Films with (10-10) faces: computed minimum direct gap and mean nearest-neighbour distance

For 14 films with (10-10) faces we compute the minimum direct gap and mean nearest-neighbour distance with PBEsol in the unnamed plane-wave code. The table gives the values.

| crystal | crystal structure | film | minimum direct gap (eV) | mean nearest-neighbour distance (Å) |
|---|---|---|---|---|
| Sn3Te2S(10-10) | P-3m1 | 7.5 Å | 0.6 | 2.80 |
| MgTe(10-10) | NiAs type | 14.5 Å | 1.5 | 2.91 |
| ZnO(10-10) | wurtzite | 8.4 Å | 1.0 | 1.90 |
| Sc2InN3(10-10) | P-3m1 | 5.6 Å | 0.6 | 2.02 |
| Pb2SeS(10-10) | R-3m | 3.7 Å | 0.9 | 2.70 |
| AlAs(10-10) | – | 14 Å, As at the surface | 1.6 | 2.43 |
| ThNa2F6(10-10) | P-62m | 10.4 Å | 6.6 | 2.27 |
| Al5GaN6(10-10) | P31m | 14.1 Å | 3.0 | 1.86 |
| CdTe(10-10) | P3_121 | 5.2 Å | 1.3 | 2.84 |
| AlAgO2(10-10) | P6_3/mmc | 10.0 Å | 2.0 | 1.93 |
| MgO(10-10) | P6_3/mmc | 9.1 Å | 3.1 | 1.99 |
| CsCaBr3(10-10) | P6_3/mmc | 20.0 Å | 4.2 | 3.03 |
| ZnHgS2(10-10) | P6_3mc | 6.8 Å | 1.0 | 2.31 |
| Mg3Zn2CdO6(10-10) | P31m | 5.0 Å | 2.1 | 1.92 |

Among the crystals, CsCaBr3(10-10) reaches the largest mean nearest-neighbour distance with 3.03 Å, while Al5GaN6(10-10) shows the smallest mean nearest-neighbour distance with 1.86 Å. In this table the minimum direct gap and the mean nearest-neighbour distance show no clear relation.